What follows is a table of 9 fluorine interstitials. The defect formation energy and maximum shift of a host atom given for each were calculated in UPET with PET-MAD-S 1.6.

| crystal | crystal structure | defect | defect formation energy (eV) | max. shift of a host atom (Å) |
|---|---|---|---|---|
| AlInSbN | R3m | F interstitial, cell of 29 atoms | -3.2 | 0.24 |
| PbSe | rock salt | F interstitial, cell of 33 atoms | -2.8 | 0.32 |
| In4As3P | Pmm2 | F interstitial, cell of 33 atoms | -2.5 | 0.19 |
| Ge5Sn3 | R3m | F interstitial, cell of 33 atoms | -2.2 | 0.06 |
| GeSn | zinc blende | F interstitial, cell of 33 atoms | -2.1 | 0.02 |
| Ga2SbAs | P-4m2 | F interstitial, cell of 33 atoms | -2.0 | 0.11 |
| Ge | R-3m | F interstitial, +2% biaxial strain in the (111) plane, cell of 33 atoms | -2.0 | 0.07 |
| Sn4SeS7 | R3m | F interstitial, cell of 25 atoms | -1.5 | 0.79 |
| AlAgSb4O12 | P2/m | F interstitial, cell of 37 atoms | -0.2 | 0.73 |

Between the defect formation energy and the maximum shift of a host atom no clear relation can be seen in this table. Each defect is taken as neutral, and its energy is given for exchange of atoms with the pure elements.